The table holds 7 crystals with the wurtzite structure with their lattice parameter c, electronic permittivity, elastic constant C11 and elastic constant C12, all calculated with LDA using VASP.

```
crystal   c (Å)  electronic relative permittivity  C11 (GPa)  C12 (GPa)
AlN      4.9534                              4.48     396.19      144.5
BN       4.1807                              4.57     985.32      147.1
GaN      5.1442                              5.64     367.20      139.1
ZnS      6.1539                              6.05     137.35       66.0
ZnSe     6.4749                              7.31     114.36       55.0
ZnTe     6.9760                              8.82      91.91       40.8
BP       5.2504                              9.12     425.11       65.7
```

I see a tendency for the electronic permittivity to be lower where the elastic constant C12 is higher. One exception is BN: its elastic constant C12 is higher than that of AlN (147.1 GPa against 144.5 GPa), yet its electronic permittivity is higher (4.57 against 4.48). Averaged over the 3 crystals that contain nitrogen, the electronic permittivity is 4.90. For the rest it is 7.82. For ZnS and BP the elastic constant C12 is almost the same (66.0 GPa, 65.7 GPa). The electronic permittivity is not: 6.05 for ZnS, 9.12 for BP. BP has the highest electronic permittivity in the table (9.12), and AlN has the lowest electronic permittivity (4.48).